Calculations with MACE-MPA-0 in MACE 0.3.16 provided the density and mean nearest-neighbour distance for the 17 crystals of four elements in the following table. From the formula alone follows the mean atomic mass, so this column is not a calculated result.

| crystal | structure | density (g/cm³) | mean atomic mass (u) | mean nearest-neighbour distance (Å) |
|---|---|---|---|---|
| Al3B3AsN5 | Cm | 3.22 | 21.5 | 1.649 |
| SrCdSnH2 | P3m1 | 5.57 | 64.2 | 2.061 |
| Ti2W3SiC6 | P-62m | 8.81 | 62.3 | 1.984 |
| Li2FeOsN6 | R-3 | 5.82 | 34.4 | 1.920 |
| SrCaAsH | Pmmm | 3.51 | 50.9 | 2.619 |
| YAl3PN3 | Cm | 3.57 | 30.4 | 1.986 |
| Hf4NiPt3Ge4 | R3m | 12.07 | 137.4 | 2.601 |
| KLaHf2O6 | Amm2 | 7.43 | 63.1 | 2.193 |
| GaInSbAs | P222_1 | 5.31 | 95.3 | 2.624 |
| HfNbGe2O6 | P4/mmm | 6.22 | 51.3 | 2.146 |
| ScTaPb2O6 | I4/m | 8.89 | 73.6 | 2.155 |
| RuGePb2O6 | I4/m | 9.17 | 68.4 | 2.091 |
| CaTiMoO6 | P312 | 3.93 | 31.1 | 2.002 |
| LiLa2NiSb4 | P-4m2 | 6.78 | 103.8 | 2.939 |
| ScTi4AlN2 | P-6m2 | 4.27 | 36.4 | 2.305 |
| Ba2TiPbO6 | P4/mmm | 7.04 | 62.6 | 2.202 |
| LuYGa2O6 | Imm2 | 7.33 | 49.9 | 2.034 |

The mean nearest-neighbour distance ranges from 1.649 Å for Al3B3AsN5 to 2.939 Å for LiLa2NiSb4. Where the mean nearest-neighbour distance is larger, the mean atomic mass is in most cases higher too.

One case against the tendency: SrCaAsH, with a larger mean nearest-neighbour distance than RuGePb2O6 (2.619 Å against 2.091 Å), has a mean atomic mass of 50.9 u, which is lower than the 68.4 u of RuGePb2O6. Although the mean nearest-neighbour distance of SrCaAsH (2.619 Å) is close to that of Hf4NiPt3Ge4 (2.601 Å), their mean atomic mass differs clearly, at 50.9 u and 137.4 u.